Using PBE in Quantum ESPRESSO, electron affinity, minimum direct gap and ionisation energy were calculated for 8 films that contain carbon, and the table gives the results.

| crystal | crystal structure | film | electron affinity (eV) | minimum direct gap (eV) | ionisation energy (eV) |
|---|---|---|---|---|---|
| Sc2SeC(11-20) | R3m | 9.5 Å | 2.999 | 0.82 | 3.78 |
| GePb2C(11-20) | R3m | 4.1 Å | 3.931 | 0.50 | 4.40 |
| TiC(0001) | P6_3/mmc | 8.6 Å | 4.061 | 0.45 | 4.46 |
| SnC(110) | zinc blende | 10.8 Å, H-capped | 2.978 | 1.55 | 4.52 |
| Al4TeSeC2(11-20) | – | 7 Å, Se at the surface | 3.996 | 0.96 | 4.94 |
| SrCO3(001) | Pnma | 4.3 Å | 1.323 | 3.61 | 4.94 |
| Al4TeC2S(11-20) | – | 7 Å, S at the surface | 4.027 | 1.11 | 5.11 |
| PbCO3(010) | Pnma | 7.9 Å | 3.177 | 3.56 | 6.74 |

On the whole, the crystals with a higher ionisation energy are also those with a larger minimum direct gap, with some exceptions. Compare TiC(0001) with Sc2SeC(11-20): TiC(0001) has the higher ionisation energy, 4.46 eV against 3.78 eV, and still its minimum direct gap (0.45 eV) is smaller than that of Sc2SeC(11-20) (0.82 eV). At the top of the range, PbCO3(010) reaches an ionisation energy of 6.74 eV. At the bottom stands Sc2SeC(11-20) with 3.78 eV.